## Calculated elastic constant C11, mean nearest-neighbour distance and minimum optical phonon frequency of crystals of space group P4/mmm

The table gives elastic constant C11, mean nearest-neighbour distance and minimum optical phonon frequency for 10 crystals of space group P4/mmm, calculated with MACE-MPA-0+D3(BJ) in MACE.

| crystal | C11 (GPa) | mean nearest-neighbour distance (Å) | min. optical phonon at Γ (cm⁻¹) |
|---|---|---|---|
| ZrAl2PbO6 | 315.74 | 1.9922 | -223.4 |
| CaZrAl2O6 | 372.08 | 1.9688 | -198.3 |
| Sr2ZrPbO6 | 228.99 | 2.2643 | -183.3 |
| Ba2YTaO6 | 243.73 | 2.2272 | -175.9 |
| CaHfAl2O6 | 352.39 | 1.9681 | -172.2 |
| Ta2AgBiO7 | 186.82 | 2.1131 | -169.7 |
| CsZr2BiO6 | 253.98 | 2.2492 | -161.9 |
| Cs2BaPbCl6 | 49.79 | 3.1187 | -51.7 |
| K2SrH2Br2 | 37.41 | 2.7905 | 31.6 |
| K2CdH2Br2 | 48.78 | 2.5923 | 42.9 |

Broadly, as the elastic constant C11 rises here, the mean nearest-neighbour distance falls. CsZr2BiO6 and Ta2AgBiO7 are an exception. The elastic constant C11 of CsZr2BiO6, 253.98 GPa, exceeds that of Ta2AgBiO7, 186.82 GPa, yet the mean nearest-neighbour distance of CsZr2BiO6 is larger: 2.2492 Å against 2.1131 Å. Of the crystals listed, CaZrAl2O6 has the highest elastic constant C11 (372.08 GPa). The lowest belongs to K2SrH2Br2 (37.41 GPa). The table lists imaginary frequencies as negative values. Where one appears, the structure is not stable in this form. These calculations say nothing about whether each crystal can be made. Some have only ever existed on paper.